Here we compare 13 crystals that contain magnesium. For each one the table gives the longitudinal speed of sound, Poisson's ratio, formation energy and transverse speed of sound. The values come from SevenNet-0+D3(BJ) calculations in SevenNet 0.13.0.

```
crystal	structure	longitudinal speed of sound (km/s)	Poisson's ratio	formation energy (eV/atom)	transverse speed of sound (km/s)
MgGeO3	R32	7.71	0.2767	-2.21	4.3
Mg2SiSnO6	R3	7.60	0.2824	-2.50	4.2
MgZrTiO5	Cmc2_1	7.50	0.3315	-3.13	3.8
MgZr2O5	Cmcm	6.99	0.3306	-3.22	3.5
Mg4ZnCdO6	P2/m	6.99	0.2936	-2.29	3.8
MgNb2O6	P2_1/c	6.58	0.3092	-2.66	3.5
MgHf2O5	Cmcm	5.57	0.3201	-3.40	2.9
MgHf2ZnO6	R3	5.52	0.3327	-2.99	2.8
MgMnS2	P-4m2	5.42	0.3670	-1.08	2.5
Mg2CdSnO4	Pm	5.16	0.3215	-1.86	2.6
MgCdS2	R3m	4.84	0.3624	-1.09	2.2
Mg2ZnCd2HgO6	Cm	4.74	0.3920	-1.52	2.0
Mg3ZnCd2Se6	P1	4.00	0.3643	-0.91	1.8
```

At the top of the Poisson's ratio scale stands Mg2ZnCd2HgO6, with 0.3920. At the bottom stands MgGeO3, with 0.2767. As a rule, a higher transverse speed of sound comes with a lower Poisson's ratio. The rule is a tendency, not a law.

MgHf2O5 has a transverse speed of sound of 2.9 km/s and a Poisson's ratio of 0.3201. MgZrTiO5 has a higher transverse speed of sound, 3.8 km/s. Its Poisson's ratio, 0.3315, is nonetheless higher. This pair goes against the trend. Group the crystals. Those that contain oxygen (10 of them) average 0.3190 in Poisson's ratio. The remaining ones average 0.3646.

Not every crystal here is known to be makeable. These calculations do not settle that, and some crystals exist only on paper.